## Computed mean nearest-neighbour distance, density and formation energy for crystals of space group C2

With PBEsol in VASP, the mean nearest-neighbour distance, density and formation energy were calculated for 8 crystals of space group C2. The table collects the results.

\begin{tabular}{lrrr}
\hline
crystal & mean nearest-neighbour distance (Å) & density (g/cm³) & formation energy (eV/atom) \\
\hline
Cu3Au2Sn & 2.6375 & 12.95 & -0.035 \\
BiSbTe3 & 2.9368 & 7.33 & -0.055 \\
Al3GaRu2 & 2.5603 & 7.12 & -0.635 \\
HfTi3Si4Ge4 & 2.5681 & 6.63 & -0.563 \\
Y4TaNb2SbO16 & 1.9668 & 6.28 & -3.114 \\
ZnCuAgSnSe4 & 2.4547 & 5.77 & -0.338 \\
Nb2ZnCdO7 & 1.9008 & 5.02 & -2.202 \\
Al8Cu3Rh & 2.4940 & 4.80 & -0.309 \\
\hline
\end{tabular}

Across the table, a higher density is mostly found in crystals whose mean nearest-neighbour distance is larger. One exception is Al8Cu3Rh: its mean nearest-neighbour distance is larger than that of Y4TaNb2SbO16 (2.4940 Å against 1.9668 Å), yet its density is lower, at 4.80 g/cm³ against 6.28 g/cm³. Of all entries, Cu3Au2Sn has the highest density (12.95 g/cm³) and Al8Cu3Rh the lowest (4.80 g/cm³).